# Calculated mean nearest-neighbour distance and density for elemental crystals

We calculate the mean nearest-neighbour distance and density of 11 elemental crystals with rev-vdW-DF2, using VASP 6.6.1, and collect the results below.

```
crystal  structure  mean nearest-neighbour distance (Å)  density (g/cm³)
Ta             fcc                               2.9680             16.3
Si             hcp                               2.7031              3.2
Sn             bcc                               3.2816              7.2
C             Fmmm                               1.4231              2.3
Si             bcc                               2.6826              3.1
Si        I4_1/amd                               2.4912              3.0
Rb             fcc                               4.9520              1.7
Sb            R-3m                               3.0953              6.8
Re             fcc                               2.7592             20.8
Sn             hcp                               3.3436              7.2
Ag             bcc                               2.8229             10.3
```

Re has the highest density in the table, at 20.8 g/cm³, and Rb the lowest, at 1.7 g/cm³. We see no clear trend linking the mean nearest-neighbour distance to the density in these data. Splitting the table, the 3 crystals that contain silicon give a mean density of 3.1 g/cm³, the remaining ones 9.1 g/cm³.